**Density and volume per atom for a set of crystals of space group P3m1**

We calculated the density and volume per atom of 16 crystals of space group P3m1 with LDA, using VASP. The results are given in the table. The mean atomic mass follows directly from the formula and was not calculated.

| crystal | density (g/cm³) | mean atomic mass (u) | volume per atom (Å³) |
|---|---|---|---|
| AlB5PN5 | 2.58 | 15.17 | 9.746 |
| GaB5PN5 | 3.18 | 18.73 | 9.785 |
| Nb4Mo2C3N3 | 8.55 | 53.46 | 10.378 |
| GeSiC2 | 4.74 | 31.18 | 10.930 |
| ZrSi5C6 | 3.79 | 25.31 | 11.094 |
| Zr5Hf3N8 | 10.02 | 68.98 | 11.427 |
| Y2Sc3AlN6 | 5.11 | 35.31 | 11.465 |
| TiAl2Mo3C2 | 6.67 | 51.71 | 12.879 |
| Ta3Nb3C4 | 11.21 | 86.96 | 12.881 |
| CaZnO2 | 4.09 | 34.36 | 13.943 |
| Al3AsPN | 3.22 | 33.47 | 17.254 |
| ZrSeS | 5.00 | 67.42 | 22.382 |
| Si5Pb | 4.27 | 57.94 | 22.539 |
| Si5Sn6C | 4.85 | 72.06 | 24.685 |
| SiSn2 | 5.04 | 88.50 | 29.150 |
| SnPbTeSe | 5.91 | 133.12 | 37.423 |

Where the mean atomic mass is higher, the volume per atom is usually larger too. An exception is Zr5Hf3N8. Its mean atomic mass is higher than that of Al3AsPN (68.98 u against 33.47 u), but its volume per atom is smaller: 11.427 Å³ against 17.254 Å³. For the 3 crystals that contain tin, the mean volume per atom is 30.419 Å³, against 13.593 Å³ for the rest. At 37.423 Å³, the volume per atom of SnPbTeSe is the largest in the set. The volume per atom of AlB5PN5 is the smallest, at 9.746 Å³.

These calculations do not show whether all of these crystals can be made. Some exist only on paper.